Here we look at 16 crystals that contain lithium. For each one, the elastic constant C44, mean nearest-neighbour distance, elastic constant C11 and bulk modulus were computed with PET-OMat-S, using UPET, and the results are collected in the table.

| crystal | structure | C44 (GPa) | mean nearest-neighbour distance (Å) | C11 (GPa) | bulk modulus (GPa) |
|---|---|---|---|---|---|
| Li2IrWO6 | R-3 | 115.65 | 1.959 | 256.3 | 153 |
| Li2ScVRh4 | R-3m | 51.07 | 2.536 | 208.3 | 139 |
| LiNi2Ge | Heusler | 98.92 | 2.454 | 137.2 | 131 |
| Li2VZnO4 | P-6m2 | 66.96 | 1.929 | 156.3 | 111 |
| LiYGe | P6_3mc | 58.47 | 2.718 | 134.6 | 62 |
| Li2MnCoAs2 | P-4m2 | 25.68 | 2.490 | 120.7 | 61 |
| LiAg2 | P-3m1 | 16.10 | 2.766 | 98.1 | 57 |
| Li2AgP | P6_3/mmc | 22.00 | 2.513 | 123.9 | 55 |
| LiCrTe2 | P-3m1 | 40.28 | 2.810 | 86.0 | 43 |
| Li4NCl | R-3m | 25.26 | 2.084 | 91.5 | 40 |
| NaLi2As | Heusler | 28.19 | 2.786 | 58.7 | 33 |
| NaLi2LaBi2 | P-3m1 | 27.58 | 3.002 | 72.6 | 33 |
| LiAg3Cl4 | P-43m | 6.94 | 2.485 | 30.7 | 27 |
| Li6MnCl8 | Fm-3m | 21.28 | 2.558 | 42.5 | 26 |
| Li2FeP2Te6 | P312 | 5.48 | 2.567 | 65.9 | 23 |
| SrLi4 | P6_3/mmc | 5.13 | 3.052 | 23.1 | 13 |

As a rough rule, crystals with a higher bulk modulus also tend to have a higher elastic constant C11. LiAg3Cl4 and Li2FeP2Te6 run against this tendency. LiAg3Cl4 has the higher bulk modulus of the two (27 GPa and 23 GPa), while its elastic constant C11 is lower (30.7 GPa and 65.9 GPa).